**A table of electron affinity, minimum direct gap and ionisation energy for films that contain indium**

In this section we turn to 6 films that contain indium, whose electron affinity, minimum direct gap and ionisation energy were calculated with revPBE using GPAW 26.7.0 and are set out in the table below. It should be said that the structures were not relaxed in these calculations but had been relaxed beforehand with PBE.

| crystal | crystal structure | film | electron affinity (eV) | minimum direct gap (eV) | ionisation energy (eV) |
|---|---|---|---|---|---|
| GaInP2(11-20) | P3m1 | 8.1 Å | 3.6 | 1.751 | 5.377 |
| AlIn3P4(010) | Cm | 8.3 Å | 3.7 | 1.642 | 5.245 |
| AlInAsP(11-20) | R3m | 10.3 Å | 4.1 | 1.201 | 5.096 |
| AlIn2As3(11-20) | P3m1 | 8.5 Å | 3.9 | 1.133 | 4.999 |
| CuInS2(110) | I-42d | 7.9 Å | 4.3 | 0.700 | 4.992 |
| GaInAsN(11-20) | P3m1 | 3.7 Å | 3.4 | 1.513 | 4.909 |

The ionisation energy broadly follows the minimum direct gap, so that crystals whose minimum direct gap is larger tend to have an ionisation energy that is higher too. A departure from this tendency is seen for GaInAsN(11-20) and AlIn2As3(11-20). Of the two, GaInAsN(11-20) has the larger minimum direct gap, 1.513 eV compared with 1.133 eV, whereas its ionisation energy, 4.909 eV, is lower than the 4.999 eV of AlIn2As3(11-20).

Averaged over the 3 crystals that contain phosphorus, the ionisation energy comes to 5.239 eV, compared with 4.967 eV for the remainder. Of the crystals listed, GaInP2(11-20) has the highest ionisation energy, 5.377 eV, and GaInAsN(11-20) the lowest, at 4.909 eV.